## Density of states near the Fermi level and net spin moment per atom for a set of crystals that contain copper

Table contents: density of states near the Fermi level and net spin moment per atom of 13 crystals that contain copper, from PBEsol calculations performed with the unnamed code.

```
crystal       structure  DOS within 0.2 eV of the Fermi level (states/eV per atom)  net moment per atom (μB)
Fe5Cu4Pt         P4/mmm                                                       0.79                       1.3
HfCo2Cu            P3m1                                                       0.89                       0.8
AlCo2Cu            C2/c                                                       1.06                       0.5
CoCu3              R-3m                                                       0.66                       0.4
CoCu2Ag              P2                                                       0.83                       0.4
Co2CuAg3Sn2        Amm2                                                       0.77                       0.3
Cu2PtRh          P4/mmm                                                       1.34                       0.3
Sr2CoCu2S2O2     I4/mmm                                                       0.37                       0.2
CuSiO3             Imm2                                                       0.43                       0.2
TiAlCu2          P4/mmm                                                       0.63                       0.2
CoCu8            I4/mmm                                                       0.71                       0.1
MgZnCuO3           P3m1                                                       0.53                       0.1
GaCuO2             P3m1                                                       0.42                       0.0
```

Fe5Cu4Pt has the largest net spin moment per atom in the table (1.3 μB), and GaCuO2 has the smallest net spin moment per atom (0.0 μB). The data show a general trend of net spin moment per atom rising with density of states near the Fermi level. Cu2PtRh deviates from this trend: its density of states near the Fermi level (1.34 states/eV per atom) exceeds that of Fe5Cu4Pt (0.79 states/eV per atom), yet its net spin moment per atom (0.3 μB) is smaller than that of Fe5Cu4Pt (1.3 μB). Crystals that contain oxygen (4 in total) show a mean net spin moment per atom of 0.1 μB, compared with 0.5 μB for the others.